### Calculated density, formation energy and mean nearest-neighbour distance of crystals that contain bismuth

This entry covers 7 crystals that contain bismuth. Their density, formation energy and mean nearest-neighbour distance were calculated with SOGGA11, using VASP.

| crystal | density (g/cm³) | formation energy (eV/atom) | mean nearest-neighbour distance (Å) |
|---|---|---|---|
| ThBi (CsCl type) | 12.76 | -0.54 | 3.3401 |
| Lu2BiAs (P4/nmm) | 8.44 | -0.94 | 2.8031 |
| Lu2BiP (P4/nmm) | 8.28 | -1.07 | 2.7529 |
| CaAlBiO (P6_3mc) | 5.13 | -1.41 | 2.1824 |
| ThBi (NiAs type) | 10.83 | -0.51 | 3.2343 |
| ThBi (R-3m) | 12.72 | -0.26 | 3.3533 |
| Lu2BiN (P4/nmm) | 10.63 | -1.32 | 2.4728 |

Crystals with a higher formation energy mostly have a larger mean nearest-neighbour distance as well. The tendency has exceptions. Compare ThBi (NiAs type) with ThBi (CsCl type). The formation energy of ThBi (NiAs type) is higher, at -0.51 eV/atom versus -0.54 eV/atom. Its mean nearest-neighbour distance, at 3.2343 Å versus 3.3401 Å, is smaller all the same. The largest mean nearest-neighbour distance here is 3.3533 Å, for ThBi (R-3m). The smallest is 2.1824 Å, for CaAlBiO. In the series Lu2BiN 2.4728 Å, Lu2BiP 2.7529 Å, Lu2BiAs 2.8031 Å, one element moves down its group of the periodic table. The mean nearest-neighbour distance rises at each step.